Scope: 12 hydrogen interstitials. Quantities: defect formation energy and density of states near the Fermi level. All were calculated with rev-vdW-DF2 in VASP 6.6.1.

| crystal | crystal structure | defect | defect formation energy (eV) | DOS within 0.4 eV of the Fermi level (states/eV per atom) |
|---|---|---|---|---|
| NbWMo2S8 | Pmm2 | H interstitial, cell of 25 atoms | -0.173 | 0.204 |
| TaMoS4 | P-6m2 | H interstitial, cell of 25 atoms | -0.407 | 0.247 |
| FeI2 | CdI2 type | H interstitial, cell of 25 atoms | 0.796 | 0.690 |
| Ni2SbTe2 | P6_3/mmc | H interstitial, cell of 31 atoms | 0.805 | 0.523 |
| NbWTe4 | P-6m2 | H interstitial, cell of 25 atoms | -0.891 | 0.340 |
| TaMoTe2Se2 | P3m1 | H interstitial, cell of 25 atoms | -0.839 | 0.315 |
| GaBSbN | R3m | H interstitial, cell of 29 atoms | 0.616 | 0.126 |
| Ta2PdS6 | C2/m | H interstitial, cell of 28 atoms | 0.196 | 0.170 |
| TaMoSe4 | P-6m2 | H interstitial, cell of 25 atoms | -0.709 | 0.269 |
| GaCCl | P-3m1 | H interstitial, cell of 25 atoms | 0.511 | 0.127 |
| ZrHfTe2S2 | Pm | H interstitial, cell of 25 atoms | 0.865 | 0.315 |
| PtSnSe3S | P3m1 | H interstitial, cell of 25 atoms | 0.444 | 0.272 |

The H interstitial in ZrHfTe2S2 has the highest defect formation energy in the table, at 0.865 eV. The H interstitial in NbWTe4 has the lowest, at -0.891 eV. Knowing the defect formation energy of a crystal in this table does not help predict its density of states near the Fermi level.

Note on defects: neutral charge, with atoms exchanged with the pure elements.